### The density of states near the Fermi level, formation energy and minimum optical phonon frequency of crystals of two elements

In this example, the unnamed code and HSE06 were used to calculate the density of states near the Fermi level, formation energy and minimum optical phonon frequency for 12 crystals of two elements, and the results are collected in the table below.

<table>
<tr><th>crystal</th><th>structure</th><th>DOS within 0.2 eV of the Fermi level (states/eV per atom)</th><th>formation energy (eV/atom)</th><th>min. optical phonon at Γ (cm⁻¹)</th></tr>
<tr><td>Al2Pd</td><td>P-62m</td><td>0.3</td><td>-0.7007</td><td>19</td></tr>
<tr><td>Au5Sn</td><td>R32</td><td>0.2</td><td>-0.0435</td><td>39</td></tr>
<tr><td>Nb5Mo3</td><td>P4/mmm</td><td>0.7</td><td>-0.1214</td><td>45</td></tr>
<tr><td>Pt7Sn</td><td>Fm-3m</td><td>0.9</td><td>-0.2609</td><td>65</td></tr>
<tr><td>Ti5Ir3</td><td>P4/mmm</td><td>0.3</td><td>-0.8887</td><td>77</td></tr>
<tr><td>Cu5Ag</td><td>P4/mmm</td><td>0.2</td><td>0.0452</td><td>78</td></tr>
<tr><td>Cu2Rh</td><td>CdI2 type</td><td>0.5</td><td>0.0214</td><td>97</td></tr>
<tr><td>Ta3Ir</td><td>Pm-3n</td><td>0.2</td><td>-0.6105</td><td>97</td></tr>
<tr><td>Ta4W5</td><td>P-3m1</td><td>0.6</td><td>-0.1128</td><td>110</td></tr>
<tr><td>Al5Ru</td><td>Pmmm</td><td>0.3</td><td>-0.3043</td><td>132</td></tr>
<tr><td>V7Co</td><td>I4/mmm</td><td>0.6</td><td>-0.0343</td><td>136</td></tr>
<tr><td>Ta2Ru</td><td>I4/mmm</td><td>0.6</td><td>-0.4368</td><td>154</td></tr>
</table>

Looking down the column, Ta2Ru has the highest minimum optical phonon frequency in the table (154 cm⁻¹), while Al2Pd has the lowest (19 cm⁻¹). It is worth checking whether minimum optical phonon frequency and density of states near the Fermi level are related. For these crystals, no clear link can be seen. Splitting the table into two groups helps. Those that contain tantalum, 3 crystals in all, average 120 cm⁻¹ in minimum optical phonon frequency, compared with 76 cm⁻¹ for the rest.